Table of bulk moduli for crystals of two elements

The table lists the bulk moduli of 9 crystals of two elements, calculated with r2SCAN in the unnamed code. The column of mean atomic mass follows from the chemical formula and was not calculated.

| crystal | structure | bulk modulus (GPa) | mean atomic mass (u) |
|---|---|---|---|
| Pt3In | Pm-3m | 219 | 175.01 |
| Al3V | I4/mmm | 132 | 32.97 |
| Nb3Au | Pm-3n | 193 | 118.92 |
| TaCo | Pm-3m | 221 | 119.94 |
| MoGe2 | I4/mmm | 176 | 80.40 |
| Mg2Rh | I4/mmm | 64 | 50.51 |
| VPt3 | R-3m | 253 | 159.05 |
| PbF4 | I4/mmm | 26 | 56.64 |
| LuIr2 | Fd-3m | 226 | 186.47 |

The bulk modulus ranges from 26 GPa for PbF4 to 253 GPa for VPt3. A higher mean atomic mass is, for the most part, accompanied by a higher bulk modulus. PbF4 and Al3V go against this tendency: PbF4 has the higher mean atomic mass of the two (56.64 u against 32.97 u), yet its bulk modulus, 26 GPa, is lower than that of Al3V, 132 GPa.